Below are maximum gap near the Fermi level and defect formation energy for 13 point defects in crystals that contain selenium. All numbers come from our own LDA calculations in VASP 6.6.1.

```json
[
  {"crystal": "GaCuSe2", "crystal structure": "I-42d", "defect": "Cu vacancy, cell of 31 atoms", "max. gap near the Fermi level (eV)": 0.419, "defect formation energy (eV)": 0.487},
  {"crystal": "SrSe2", "crystal structure": "I4/mcm", "defect": "Se vacancy, cell of 23 atoms", "max. gap near the Fermi level (eV)": 0.427, "defect formation energy (eV)": 0.975},
  {"crystal": "As2Se3", "crystal structure": "–", "defect": "As vacancy (3-fold site), sheet, cell of 29 atoms", "max. gap near the Fermi level (eV)": 0.687, "defect formation energy (eV)": 1.800},
  {"crystal": "Bi3Sb3Te5Se4", "crystal structure": "–", "defect": "Se vacancy (next to 2 Bi and 4 Sb), sheet, cell of 29 atoms", "max. gap near the Fermi level (eV)": 0.342, "defect formation energy (eV)": 1.972},
  {"crystal": "ZnCdSe2", "crystal structure": "P-4m2", "defect": "H interstitial, cell of 33 atoms", "max. gap near the Fermi level (eV)": 0.717, "defect formation energy (eV)": 2.067},
  {"crystal": "AlGaCu2Se4", "crystal structure": "I-4", "defect": "Se interstitial, cell of 41 atoms", "max. gap near the Fermi level (eV)": 0.629, "defect formation energy (eV)": 2.248},
  {"crystal": "Pt3Se5S", "crystal structure": "–", "defect": "Pt-on-Se antisite (site 3 of 5), sheet, cell of 27 atoms", "max. gap near the Fermi level (eV)": 1.283, "defect formation energy (eV)": 2.329},
  {"crystal": "ZnCdSeS", "crystal structure": "P3m1", "defect": "Zn vacancy, −1.5% biaxial strain in the (0001) plane, cell of 35 atoms", "max. gap near the Fermi level (eV)": 0.816, "defect formation energy (eV)": 2.667},
  {"crystal": "MgZnCd4Se6", "crystal structure": "Pm", "defect": "Se vacancy (site 2 of 6), cell of 23 atoms", "max. gap near the Fermi level (eV)": 1.306, "defect formation energy (eV)": 2.705},
  {"crystal": "HfSeS", "crystal structure": "–", "defect": "Se vacancy, sheet, cell of 35 atoms", "max. gap near the Fermi level (eV)": 0.845, "defect formation energy (eV)": 2.857},
  {"crystal": "Mg3Cd5Te6Se2", "crystal structure": "R3m", "defect": "Cd vacancy (site 5 of 5), cell of 47 atoms", "max. gap near the Fermi level (eV)": 0.984, "defect formation energy (eV)": 3.156},
  {"crystal": "Cs4WSeO6", "crystal structure": "P3", "defect": "Cs vacancy (site 1 of 4), cell of 35 atoms", "max. gap near the Fermi level (eV)": 2.306, "defect formation energy (eV)": 3.559},
  {"crystal": "Mg4Se3S", "crystal structure": "R3m", "defect": "S vacancy, cell of 31 atoms", "max. gap near the Fermi level (eV)": 1.381, "defect formation energy (eV)": 4.500}
]
```

The defect formation energy and the maximum gap near the Fermi level tend to rise together here: a higher defect formation energy usually comes with a larger maximum gap near the Fermi level. Not every pair follows the pattern. For the Se vacancy in Bi3Sb3Te5Se4 and the Se vacancy in SrSe2, the defect formation energies are 1.972 eV and 0.975 eV, so the Se vacancy in Bi3Sb3Te5Se4 has the higher defect formation energy, yet the maximum gaps near the Fermi level are 0.342 eV and 0.427 eV, and the maximum gap near the Fermi level of the Se vacancy in Bi3Sb3Te5Se4 is the smaller one. Likewise, the comparison of the Se vacancy in HfSeS with the Pt-on-Se antisite in Pt3Se5S runs against the tendency. The Se vacancy in HfSeS has the higher defect formation energy, 2.857 eV compared with 2.329 eV, but its maximum gap near the Fermi level of 0.845 eV is smaller than the 1.283 eV we compute for the Pt-on-Se antisite in Pt3Se5S. The maximum gap near the Fermi level spans from 0.342 eV for the Se vacancy in Bi3Sb3Te5Se4 to 2.306 eV for the Cs vacancy in Cs4WSeO6.

Defect energies refer to neutral defects, with atoms exchanged with the pure elements.